The table below collects the band gaps for 8 crystals that contain indium, computed with G0W0@PBEsol in VASP 6.6.1. These calculations start from structures relaxed earlier with another method, namely PBE. Mean atomic mass is different: there is no calculation behind it, just the chemical formula.

| crystal | structure | band gap (eV) | mean atomic mass (u) |
|---|---|---|---|
| ScIn3N4 | P-43m | 1.56 | 55.68 |
| GaInN2 | P3m1 | 0.74 | 53.14 |
| InPS3 | Immm | 2.65 | 48.39 |
| AlInS3 | R3c | 2.20 | 47.60 |
| Sc3GaIn2N6 | R3 | 2.22 | 43.19 |
| InAgSi2O6 | I-42m | 1.76 | 37.49 |
| Sc2AlInN4 | Cm | 2.42 | 35.97 |
| Al3InO6 | R3 | 5.55 | 29.18 |

Broadly, crystals with a higher mean atomic mass have a smaller band gap, though not every pair follows this. Not every pair fits. With 48.39 u, InPS3 has a higher mean atomic mass than InAgSi2O6 (37.49 u), and still its band gap of 2.65 eV is larger than that of InAgSi2O6, 1.76 eV.